Using UPET 0.3.1 at the PET-OMat-S level, we obtain the mean nearest-neighbour distance, formation energy and density for 14 crystals of four elements. The table below summarizes them. The formula of each crystal fixes its mean atomic mass, so this column is not a computed result.

| crystal | mean nearest-neighbour distance (Å) | formation energy (eV/atom) | density (g/cm³) | mean atomic mass (u) |
|---|---|---|---|---|
| MnFe3Ni2Pt2 (Pmmm) | 2.58 | −0.125 | 11.823 | 91.3 |
| Al4NiPt2Ru (Pmmm) | 2.58 | −0.844 | 9.966 | 82.2 |
| NbGe2Pb2C (P3m1) | 2.50 | 0.674 | 7.808 | 110.8 |
| YScIn2N4 (P2/m) | 2.33 | −0.785 | 6.657 | 52.4 |
| GaIn3Bi2Sb2 (Cm) | 2.82 | −0.032 | 6.090 | 134.5 |
| AlGa2SbN4 (P-4m2) | 1.99 | −0.276 | 5.511 | 43.0 |
| LiLu4AlS8 (F-43m) | 2.45 | −1.808 | 5.149 | 70.7 |
| TiGa2InSb4 (Pmm2) | 2.73 | −0.018 | 5.088 | 98.6 |
| Li4ZnIn2Co (R3m) | 2.69 | −0.157 | 4.966 | 47.7 |
| Ca3MnReSe7 (I4mm) | 2.62 | −0.834 | 4.931 | 76.2 |
| Sc2Ni2Br3N3 (P-6m2) | 2.20 | −0.375 | 4.862 | 48.9 |
| KNaInHg (P4/nmm) | 3.48 | −0.108 | 4.770 | 94.4 |
| YSc2AlN4 (C2) | 2.17 | −1.601 | 4.649 | 32.7 |
| Zn4Be4SeS7 (P3m1) | 2.20 | −0.857 | 3.519 | 37.6 |

The table shows a general tendency for the formation energy to rise as the mean atomic mass rises. One exception concerns Al4NiPt2Ru and Li4ZnIn2Co: Al4NiPt2Ru has the higher mean atomic mass, 82.2 u compared with 47.7 u, but its formation energy, −0.844 eV/atom, is lower than the −0.157 eV/atom of Li4ZnIn2Co. The 4 crystals that contain aluminium have a mean formation energy of −1.132 eV/atom, the others one of −0.262 eV/atom.